Table of shear modulus, mean nearest-neighbour distance, elastic constant C12 and elastic constant C44 for crystals of space group P4mm

The table below contains 10 crystals of space group P4mm, together with their shear modulus, mean nearest-neighbour distance, elastic constant C12 and elastic constant C44 as calculated in UPET 0.3.1 with PET-OMat-S.

| crystal | shear modulus (GPa) | mean nearest-neighbour distance (Å) | C12 (GPa) | C44 (GPa) |
|---|---|---|---|---|
| CoNi4Pd2Pt | 77.30 | 2.5232 | 146.6 | 106.6 |
| TiNb2Cu6Pt | 46.84 | 2.6064 | 106.8 | 91.5 |
| TiTaCoRu | 74.47 | 2.6415 | 132.8 | 78.4 |
| HfTiRu3 | 64.31 | 2.6549 | 136.8 | 64.0 |
| TiVMnNi | 56.67 | 2.5181 | 128.8 | 55.6 |
| ScZrMnCo | 48.33 | 2.7340 | 79.8 | 46.0 |
| Cd3CoNi3Ag | 25.28 | 2.6100 | 67.6 | 44.9 |
| Zr2TaWN2 | 55.78 | 2.2446 | 178.7 | 41.7 |
| Ba2Pd4Bi3P | 20.00 | 2.8421 | 21.4 | 22.1 |
| KIn2SbC | 9.70 | 2.6210 | 40.4 | 8.0 |

On the whole, a higher shear modulus goes together with a higher elastic constant C12 in this table. An exception is found in TiTaCoRu and Zr2TaWN2: although the shear modulus of TiTaCoRu is higher (74.47 GPa against 55.78 GPa), its elastic constant C12 is lower than that of Zr2TaWN2 (132.8 GPa against 178.7 GPa). The highest elastic constant C12 in the table belongs to Zr2TaWN2, at 178.7 GPa, and the lowest to Ba2Pd4Bi3P, at 21.4 GPa.